## Computed data for films with (001) faces: mean nearest-neighbour distance and surface energy

All values in the table were calculated with SevenNet-0 in SevenNet and give the mean nearest-neighbour distance and surface energy of 13 films with (001) faces.

```
crystal	crystal structure	film	mean nearest-neighbour distance (Å)	surface energy (J/m²)
TaNO(001)	P2_1/c	5.2 Å	1.9180	1.24
HfSO(001)	P2_13	8.5 Å	2.1543	1.23
FeSi(001)	P2_13	8.8 Å	2.3174	1.81
Co2SiGe(001)	P2_1	4.5 Å	2.3283	1.50
NiRuSiGe(001)	P2_1	4.7 Å	2.3729	1.12
RuGe(001)	P2_13	4.9 Å	2.4314	1.01
Co4Ni(001)	Immm	12.2 Å	2.4482	2.17
Si(001)	I4_1/amd	16.5 Å	2.4610	0.63
TiSi2(001)	Cmcm	5.4 Å	2.4712	1.52
ZrSi2(001)	Cmcm	7.3 Å	2.5279	1.72
W2MoSi6(001)	C222	6.6 Å	2.5394	1.27
HfTa2Si6(001)	C222	6.6 Å	2.6084	1.66
YSb(001)	rock salt	9.2 Å	3.0533	0.54
```

Co4Ni(001) has the highest surface energy in the table (2.17 J/m²), and YSb(001) has the lowest surface energy (0.54 J/m²). In this set, the surface energy does not follow the mean nearest-neighbour distance in any clear way. A pair with similar mean nearest-neighbour distance but clearly different surface energy is Co4Ni(001) (2.4482 Å, 2.17 J/m²) and Si(001) (2.4610 Å, 0.63 J/m²).